Calculated band gap, elastic constant C11 and elastic constant C12 across crystals that contain sodium

We compute the band gap, elastic constant C11 and elastic constant C12 of 12 crystals that contain sodium with PBE, using SIESTA, and collect the results in the table. The mean atomic mass does not come from the calculations but follows from the formula.

```
crystal                    band gap (eV)  C11 (GPa)  C12 (GPa)  mean atomic mass (u)
NaLiTa2O4 (P-3m1)                  1.602     411.60        104                  57.0
NaLaO2 (I4_1/amd)                  3.164     162.32         78                  48.5
NaHgP (P6_3mc)                     0.000      98.25         52                  84.9
NaZnH3 (cubic perovskite)          0.000      79.16         36                  18.3
Na2LiAlF6 (Fm-3m)                  6.572     100.30         36                  19.4
Na2Te (P6_3/mmc)                   0.947      33.66         33                  57.9
Na4Mg2CS2 (P4/mmm)                 0.000      70.84         27                  24.1
Na4PtO4 (I4/m)                     0.000      70.02         19                  39.0
NaHgP (P4/nmm)                     0.000      75.89         18                  84.9
KNaO (half-Heusler)                1.715      76.83         15                  26.0
NaLiSe (half-Heusler)              2.524      51.49         14                  36.3
NaSbF6 (Fm-3m)                     4.258      62.59          6                  32.3
```

Crystals with a higher elastic constant C12 mostly have a higher elastic constant C11 as well. One exception involves Na2Te and KNaO. The elastic constant C12 of Na2Te is higher (33 GPa against 15 GPa), but its elastic constant C11 is lower (33.66 GPa against 76.83 GPa). The 4 crystals that contain oxygen have a mean elastic constant C12 of 54 GPa, the others one of 28 GPa. The table places NaLiTa2O4 at the top in elastic constant C12, with 104 GPa, and NaSbF6 at the bottom, with 6 GPa.